**Computed outward shift of the neighbours, maximum shift of a host atom and gap between filled and empty levels in oxygen vacancies in crystals that contain oxygen**

Calculations with PBE, performed in VASP 6.6.1, provide the outward shift of the neighbours, maximum shift of a host atom and gap between filled and empty levels of the 6 oxygen vacancies in crystals that contain oxygen gathered in the following table.

```
crystal,crystal structure,defect,mean outward shift of neighbours (Å),max. shift of a host atom (Å),gap between filled and empty levels (eV)
CrAuO2,R-3m,"O vacancy, cell of 27 atoms",-0.245,1.0,0.83
Si3GeO8,Pmmm,"O vacancy (site 3 of 4), cell of 35 atoms",-0.187,0.7,3.18
MgZnRh4O8,F-43m,"O vacancy (next to 3 Rh and 1 Zn), cell of 27 atoms",-0.178,0.4,0.69
LiAg3O2,Ibam,"O vacancy, cell of 23 atoms",0.008,0.3,0.63
BaZrO3,P4/mmm,"O vacancy (site 2 of 2), +1.5% biaxial strain in the (001) plane, cell of 29 atoms",0.035,0.1,0.06
ZrO2,P2_1/c,"O vacancy (3-fold site), cell of 23 atoms",-0.001,0.1,0.65
```

The gap between filled and empty levels ranges from 0.06 eV for the O vacancy in BaZrO3 to 3.18 eV for the O vacancy in Si3GeO8. A larger gap between filled and empty levels generally goes along with a smaller outward shift of the neighbours in this set. Among the departures from this tendency is the O vacancy in Si3GeO8. Its gap between filled and empty levels of 3.18 eV exceeds the 0.83 eV of the O vacancy in CrAuO2, whereas its outward shift of the neighbours (-0.187 Å) is larger than the -0.245 Å found for the O vacancy in CrAuO2.